Calculations with rVV10, carried out in Quantum ESPRESSO, provide the band gaps of the 10 crystals of three elements listed in the table below. The calculations were performed on crystal structures that had first been relaxed with PBEsol. The column for the mean atomic mass is derived from the formula of each crystal rather than from the calculations.

| crystal | structure | band gap (eV) | mean atomic mass (u) |
|---|---|---|---|
| MgCN2 | R-3m | 3.65 | 16 |
| Ca2NCl | R-3m | 2.23 | 32 |
| Si2SnC3 | Imm2 | 1.23 | 35 |
| YNbO4 | P-4m2 | 1.70 | 41 |
| Ge3Sn3N8 | P-6 | 0.70 | 49 |
| HfTiSi4 | F222 | 0.00 | 56 |
| HfNb3N4 | P-6m2 | 0.00 | 64 |
| Hf4GaN3 | P6_3/mmc | 0.00 | 103 |
| ZrPtSi | Pnma | 0.00 | 105 |
| In3Sb2As | P3m1 | 0.00 | 110 |

Separating the 3 crystals that contain hafnium from the remainder gives mean values of the band gap of 0.00 eV and 1.36 eV, respectively. As a general tendency, rather than a rule, the crystals with a larger band gap are those with a lower mean atomic mass. Compared with Si2SnC3, YNbO4 has the larger band gap (1.70 eV against 1.23 eV) and nevertheless the higher mean atomic mass (41 u against 35 u), contrary to the tendency.